Calculated gap between filled and empty levels and maximum shift of a host atom of point defects in crystals that contain selenium

Listed below are 7 point defects in crystals that contain selenium together with their gap between filled and empty levels and maximum shift of a host atom. All values were calculated with r2SCAN+D4 using the unnamed code.

```
crystal,crystal structure,defect,gap between filled and empty levels (eV),max. shift of a host atom (Å)
Al2Se5,C2/m,"Al interstitial, cell of 36 atoms",0.0,1.49
InCuSe2,P-4m2,"Cu interstitial, cell of 33 atoms",0.0,0.20
GaIn3TeSe3,P3m1,"Ga interstitial, cell of 33 atoms",0.0,0.15
In4Te2SeS,P3m1,"Te vacancy (site 1 of 2), cell of 31 atoms",0.5,0.35
In4TeSe2S,P3m1,"Se-on-S antisite (site 1 of 2), cell of 48 atoms",0.6,0.06
Cd2SeS,I-42d,"He interstitial, cell of 41 atoms",1.3,0.09
Ga8Se5S3,P3m1,"Se-on-S antisite (site 1 of 3), cell of 48 atoms",1.6,0.06
```

Maximum shift of a host atom and gap between filled and empty levels tend to run in opposite directions: where the maximum shift of a host atom is larger, the gap between filled and empty levels is mostly smaller. An exception is found for the Te vacancy in In4Te2SeS and the Ga interstitial in GaIn3TeSe3: the maximum shift of a host atom of the Te vacancy in In4Te2SeS is larger (0.35 Å against 0.15 Å), yet its gap between filled and empty levels is larger (0.5 eV against 0.0 eV).